Elemental crystals: density and elastic constant C44

The density and elastic constant C44 of 8 elemental crystals are given below. Each value is a calculated result. The calculations used PBEsol in VASP 6.6.1.

```
crystal	density (g/cm³)	C44 (GPa)
Rb (hcp)	1.639	1
Mg (I4/mmm)	1.796	31
C (I4/mmm)	3.357	452
Se (P3_221)	5.454	38
Te (P3_221)	6.618	46
Er (fcc)	9.163	24
Ni (bcc)	9.332	172
Bi (R-3m)	10.082	11
```

No clear link between the elastic constant C44 and the density appears in this table. The density ranges from 1.639 g/cm³ to 10.082 g/cm³. The low end is Rb. The high end is Bi.